**Calculated distance to the site's neighbours and substitution energy, point defects in crystals that contain oxygen**

For 9 point defects in crystals that contain oxygen I ran SevenNet-0 calculations in SevenNet. The table gives the resulting distance to the site's neighbours and substitution energy.

```json
[
  {"crystal": "CdH2O2", "crystal structure": "–", "defect": "N-doped, sheet, cell of 35 atoms", "mean distance to neighbours (Å)": 1.0290, "substitution energy (eV)": 4.3},
  {"crystal": "Ga3InO6", "crystal structure": "R3", "defect": "Si-doped, cell of 40 atoms", "mean distance to neighbours (Å)": 1.8670, "substitution energy (eV)": -1.2},
  {"crystal": "IrO2", "crystal structure": "P4_2/mnm", "defect": "Re-doped, cell of 24 atoms", "mean distance to neighbours (Å)": 1.9457, "substitution energy (eV)": -2.1},
  {"crystal": "SiO2", "crystal structure": "P4_2/mnm", "defect": "P-doped, cell of 24 atoms", "mean distance to neighbours (Å)": 2.0686, "substitution energy (eV)": 9.6},
  {"crystal": "LaCuO3", "crystal structure": "R-3c", "defect": "Cl-doped, cell of 40 atoms", "mean distance to neighbours (Å)": 2.1763, "substitution energy (eV)": 1.5},
  {"crystal": "Ta2O5", "crystal structure": "C2/c", "defect": "Na-doped, cell of 28 atoms", "mean distance to neighbours (Å)": 2.3038, "substitution energy (eV)": 10.8},
  {"crystal": "YIO", "crystal structure": "–", "defect": "F-doped, sheet, cell of 24 atoms", "mean distance to neighbours (Å)": 2.3807, "substitution energy (eV)": 0.6},
  {"crystal": "CeO2", "crystal structure": "fluorite", "defect": "Nd-doped, cell of 24 atoms", "mean distance to neighbours (Å)": 2.4434, "substitution energy (eV)": 2.0},
  {"crystal": "Zr3O", "crystal structure": "P6_322", "defect": "Cl-doped, cell of 24 atoms", "mean distance to neighbours (Å)": 2.4606, "substitution energy (eV)": 4.2}
]
```

The distance to the site's neighbours does not track the substitution energy here, as far as I can see. The substitution energy is highest for Na-doped Ta2O5, with 10.8 eV, and lowest for Re-doped IrO2, with −2.1 eV.